Maximum shift of a host atom and defect formation energy of hydrogen interstitials

Calculations with PBE in GPAW were performed for 12 hydrogen interstitials, and the resulting maximum shift of a host atom and defect formation energy are collected in the table below.

| crystal | crystal structure | defect | max. shift of a host atom (Å) | defect formation energy (eV) |
|---|---|---|---|---|
| HfZn2 | cubic Laves | H interstitial, cell of 25 atoms | 0.106 | -0.118 |
| Al2Ru | I4/mmm | H interstitial, cell of 28 atoms | 0.233 | 0.892 |
| As | R-3m | H interstitial, cell of 33 atoms | 0.249 | 1.023 |
| CaGaGeH | P3m1 | H interstitial, cell of 37 atoms | 0.154 | 1.098 |
| Ge7Sn | Pmm2 | H interstitial, cell of 33 atoms | 0.481 | 1.151 |
| RbKH2 | R-3m | H interstitial, cell of 29 atoms | 1.141 | 1.225 |
| Ge2TeS | Cm | H interstitial, cell of 37 atoms | 0.451 | 1.238 |
| Si10GeSn | Cm | H interstitial, cell of 25 atoms | 0.542 | 1.245 |
| SiGe | Pm | H interstitial, cell of 33 atoms | 0.467 | 1.438 |
| SiGe2C3 | Cm | H interstitial, cell of 37 atoms | 0.092 | 1.775 |
| Al4As3P | Amm2 | H interstitial, cell of 33 atoms | 0.494 | 1.846 |
| W2MoSi6 | C222 | H interstitial, cell of 37 atoms | 0.157 | 2.110 |

The H interstitial in W2MoSi6 is found to have the highest defect formation energy in the table (2.110 eV), while the H interstitial in HfZn2 has the lowest (-0.118 eV). Within this table, the maximum shift of a host atom gives no clear indication of the defect formation energy. The H interstitial in CaGaGeH (maximum shift of a host atom 0.154 Å, defect formation energy 1.098 eV) and the H interstitial in W2MoSi6 (maximum shift of a host atom 0.157 Å, defect formation energy 2.110 eV) agree closely in the first property but not in the second. The 4 crystals that contain silicon have a mean defect formation energy of 1.642 eV, the others one of 1.044 eV.

Only neutral defects were considered, and the pure elements were taken as the source and sink of the exchanged atoms.